The following table covers 8 crystals of space group P-6. Their maximum atomic spin moment and volume per atom are not measured values but results of PBE+U calculations that I carried out with VASP. Unlike the other columns, the mean atomic mass was not calculated but derived from the formula of each crystal.

<table>
<tr><th>crystal</th><th>max. spin moment of an atom (μB)</th><th>volume per atom (Å³)</th><th>mean atomic mass (u)</th></tr>
<tr><td>BaCa2Fe6O12</td><td>4.26</td><td>11.47</td><td>35.5</td></tr>
<tr><td>Gd2Ni12As7</td><td>6.91</td><td>13.94</td><td>73.5</td></tr>
<tr><td>Eu2Ni12P7</td><td>6.64</td><td>12.75</td><td>58.3</td></tr>
<tr><td>Eu2Ni12SiP6</td><td>6.64</td><td>12.78</td><td>58.2</td></tr>
<tr><td>BaSr2Ni6O12</td><td>1.57</td><td>11.42</td><td>40.8</td></tr>
<tr><td>BaCrInO4</td><td>2.98</td><td>13.46</td><td>52.6</td></tr>
<tr><td>Eu2Co12P7</td><td>6.62</td><td>12.28</td><td>58.5</td></tr>
<tr><td>Ba2Mn5Ge3O18</td><td>3.25</td><td>14.96</td><td>37.7</td></tr>
</table>

At 6.91 μB, the maximum atomic spin moment of Gd2Ni12As7 is the largest in the set. The smallest maximum atomic spin moment belongs to BaSr2Ni6O12, with 1.57 μB. Crystals with a larger maximum atomic spin moment mostly have a higher mean atomic mass as well. BaCa2Fe6O12 does not fit this tendency: its maximum atomic spin moment is larger than that of BaSr2Ni6O12 (4.26 μB against 1.57 μB), yet its mean atomic mass is lower (35.5 u against 40.8 u). The mean maximum atomic spin moment is 3.02 μB for the 4 crystals that contain oxygen and 6.70 μB for the others.